## Computed maximum gap near the Fermi level and maximum atomic spin moment across boron-doped crystals

Calculations with r2SCAN in VASP 6.6.1 provided the maximum gap near the Fermi level and maximum atomic spin moment of 7 boron-doped crystals, which are summarized in the table below. These calculations start from structures that had previously been relaxed with PBEsol.

| crystal | crystal structure | defect | max. gap near the Fermi level (eV) | max. spin moment of an atom (μB) |
|---|---|---|---|---|
| Ge3N4 | I-43d | B-doped, cell of 28 atoms | 2.4 | 0.084 |
| SiO2 | P3_221 | B-doped, cell of 27 atoms | 6.1 | 0.225 |
| TiC | zinc blende | B-doped, cell of 32 atoms | 0.2 | 0.210 |
| GeC3O8 | C2 | B-doped, cell of 24 atoms | 4.8 | 0.141 |
| SiCO4 | C222_1 | B-doped, cell of 24 atoms | 7.0 | 0.161 |
| Si3GeO8 | P-4 | B-doped, cell of 24 atoms | 5.3 | 0.190 |
| LuNbSi2O8 | I-4m2 | B-doped, cell of 36 atoms | 2.8 | 0.188 |

Of all entries, B-doped Ge3N4 shows the smallest maximum atomic spin moment, 0.084 μB, and B-doped SiO2 the largest, 0.225 μB. No clear connection between the maximum atomic spin moment and the maximum gap near the Fermi level can be seen in these data.